The following values of minimum direct gap and ionisation energy were obtained from PBE+D3(BJ) calculations in CP2K for 8 films that contain lithium. The crystal structures had been relaxed with PBEsol before these calculations.

| crystal | crystal structure | film | minimum direct gap (eV) | ionisation energy (eV) |
|---|---|---|---|---|
| LiGaS2(100) | Pna2_1 | 6.5 Å | 2.458 | 6.0 |
| LiAgF4(001) | P2_1/c | 8.1 Å | 1.218 | 9.1 |
| Na3LiAgBr2Cl3(100) | Imm2 | 7.9 Å | 2.594 | 5.5 |
| NaLiCl2(11-20) | R-3m | 7.5 Å | 4.754 | 6.6 |
| Sr2Li2TeC(100) | Pmn2_1 | 8.2 Å | 0.327 | 2.3 |
| LiAgTe(110) | half-Heusler | 4.6 Å | 1.484 | 4.4 |
| Li2SnN2(10-11) | P-3m1 | 10.0 Å | 0.783 | 3.1 |
| LiZnN(110) | half-Heusler | 5.2 Å | 0.739 | 4.0 |

The minimum direct gap ranges from 0.327 eV for Sr2Li2TeC(100) to 4.754 eV for NaLiCl2(11-20). The table shows a tendency for the minimum direct gap to be larger in crystals whose ionisation energy is higher. An exception is found in LiAgF4(001) and Na3LiAgBr2Cl3(100): although the ionisation energy of LiAgF4(001) is higher (9.1 eV against 5.5 eV), its minimum direct gap is smaller than that of Na3LiAgBr2Cl3(100) (1.218 eV against 2.594 eV).